### Calculated effective hole mass and band gap of crystals of four elements

The table summarizes PBE+U results from VASP for the effective hole mass and band gap of 11 crystals of four elements. We used crystal structures relaxed earlier with PBEsol.

| crystal | structure | hole mass (mₑ) | band gap (eV) |
|---|---|---|---|
| NiPbBi2O6 | R3 | 2.289 | 1.6 |
| KScZr2O6 | I-42m | 1.270 | 3.1 |
| KScHf2O6 | I-42m | 1.226 | 3.2 |
| MgCuHBr2 | P2/m | 0.925 | 2.5 |
| CdPbSeS | P3m1 | 0.672 | 1.0 |
| Zn2Pb2TeSe3 | Pm | 0.631 | 0.8 |
| ZnBe3Se2S2 | R3m | 0.450 | 1.8 |
| NaScZn4N4 | P2/m | 0.412 | 1.4 |
| Zn4TeSe2S | Cm | 0.294 | 1.2 |
| Zn2Cd2TeSe3 | Pm | 0.235 | 0.9 |
| MnCdTeSe | R3m | 0.188 | 0.6 |

The band gap spans from 0.6 eV for MnCdTeSe up to 3.2 eV for KScHf2O6. Looking down the table, the crystals with a larger band gap mostly show a larger effective hole mass as well. Zn4TeSe2S does not fit this tendency: its band gap is larger than that of Zn2Pb2TeSe3 (1.2 eV against 0.8 eV), yet its effective hole mass is smaller (0.294 mₑ against 0.631 mₑ). The mean band gap is 2.6 eV among the 3 crystals that contain oxygen and 1.3 eV among the rest.